# Net spin moments per atom of crystals that contain platinum

The net spin moments per atom given here for 7 crystals that contain platinum were obtained by calculation, with PBEsol as the method and FLEUR as the code. The mean atomic mass is taken from the chemical formula and does not depend on the calculations.

| crystal | mean atomic mass (u) | net moment per atom (μB) |
|---|---|---|
| MnFeNi9Pt (P4mm) | 69.51 | 0.973 |
| Fe3NiCuPt (Pm) | 80.81 | 1.456 |
| MnCo2Ni4Pt (Pmm2) | 75.33 | 1.006 |
| Ni5Pd2Pt (P4/mmm) | 87.67 | 0.542 |
| Mn3Pt (Cu3Au type) | 89.97 | 0.448 |
| CoNi6Pt (P4/mmm) | 75.77 | 0.724 |
| NbCo2Pt (P4/mmm) | 101.46 | 0.154 |

Among all entries, Fe3NiCuPt shows the largest net spin moment per atom and NbCo2Pt the smallest net spin moment per atom, with values of 1.456 μB and 0.154 μB respectively. Comparing the columns shows that a lower mean atomic mass mostly accompanies a larger net spin moment per atom, even if the pattern has exceptions. The comparison between Fe3NiCuPt and MnFeNi9Pt departs from this pattern, since Fe3NiCuPt has the larger net spin moment per atom, 1.456 μB against 0.973 μB, while its mean atomic mass is higher, 80.81 u against 69.51 u. The calculations say nothing about whether each of these crystals can be made, and a number of them exist only on paper.